**Table of formation energy and transverse speed of sound, crystals of space group Cmme**

The table below lists formation energy and transverse speed of sound for 8 crystals of space group Cmme. All values were calculated with PBEsol in VASP.

| crystal | formation energy (eV/atom) | transverse speed of sound (km/s) |
|---|---|---|
| WMoSi4 | −0.526 | 4.898 |
| Al2CoCu | −0.417 | 3.921 |
| Mg3AsP | −0.455 | 3.686 |
| NbMo | −0.063 | 3.032 |
| Mg3SbAs | −0.337 | 2.653 |
| LiAuO | −0.937 | 1.118 |
| NaAuO | −0.742 | 0.955 |
| CuAuO | −0.163 | 0.597 |

The transverse speed of sound ranges from 0.597 km/s for CuAuO to 4.898 km/s for WMoSi4. There is no clear trend between the formation energy and the transverse speed of sound here. Grouped by whether they contain oxygen: mean transverse speed of sound is 0.890 km/s for the 3 that do and 3.638 km/s for those that do not.